Calculations with SevenNet-0, carried out in SevenNet, provided the volume per atom, maximum zone-centre phonon frequency without LO shift, minimum optical phonon frequency and density of the 14 crystals of four elements given in the table.

```
crystal     structure  volume per atom (Å³)  max. phonon at Γ, no LO shift (cm⁻¹)  min. optical phonon at Γ (cm⁻¹)  density (g/cm³)
WSiGe2O8           P3                20.938                                1018.0                             -121             3.21
TaInSn2O6       Fm-3m                14.040                                 838.4                             -200             7.44
Rb3TaNb2O9         Cm                14.139                                 833.4                               55             6.01
SrHfAl2O6        Imm2                10.533                                 761.9                             -182             6.56
Y2VCrO6        P4/mmm                11.686                                 750.4                             -199             5.35
HfTi2WO8         Cmm2                11.635                                 706.8                             -163             6.97
AlIn2AsN2        P3m1                17.162                                 673.2                               31             5.80
YScGa6N8         C2/m                10.768                                 671.5                             -175             6.40
YSc2Ga2N5         R3m                11.400                                 656.6                             -100             5.66
Ti2CdSnO6          R3                13.005                                 634.1                               83             5.40
Al4SbAsP2        Pmm2                23.254                                 383.4                               74             3.27
EuZnAlP2       P2_1/m                20.260                                 318.4                               62             5.02
Nb2V2WMo         C2/m                16.277                                 220.7                               63             9.65
Co2NiPdPt2       C2/m                13.447                                 204.7                               68            13.85
```

Of the crystals listed, Ti2CdSnO6 has the highest minimum optical phonon frequency (83 cm⁻¹) and TaInSn2O6 the lowest minimum optical phonon frequency (-200 cm⁻¹). The maximum zone-centre phonon frequencies without LO shift and minimum optical phonon frequencies in the table are broadly anticorrelated: crystals with a higher maximum zone-centre phonon frequency without LO shift mostly show a lower minimum optical phonon frequency.

Counter to this tendency, the minimum optical phonon frequency of Rb3TaNb2O9 (55 cm⁻¹) is higher than that of YScGa6N8 (-175 cm⁻¹), even though the maximum zone-centre phonon frequency without LO shift of Rb3TaNb2O9 is higher (833.4 cm⁻¹ vs 671.5 cm⁻¹). WSiGe2O8 and Y2VCrO6 constitute a further exception. The maximum zone-centre phonon frequency without LO shift of WSiGe2O8 (1018.0 cm⁻¹) is higher than that of Y2VCrO6 (750.4 cm⁻¹), but its minimum optical phonon frequency (-121 cm⁻¹) is higher than that of Y2VCrO6 (-199 cm⁻¹). Among the crystals in the table, 3 contain yttrium. Their mean minimum optical phonon frequency is -158 cm⁻¹, while that of the others is -21 cm⁻¹. TaInSn2O6 and Rb3TaNb2O9 have nearly the same maximum zone-centre phonon frequency without LO shift (838.4 cm⁻¹ and 833.4 cm⁻¹), but their minimum optical phonon frequencies differ clearly (-200 cm⁻¹ and 55 cm⁻¹). In the table of phonon frequencies, negative values denote imaginary frequencies, which indicate that the structure is not stable in this form.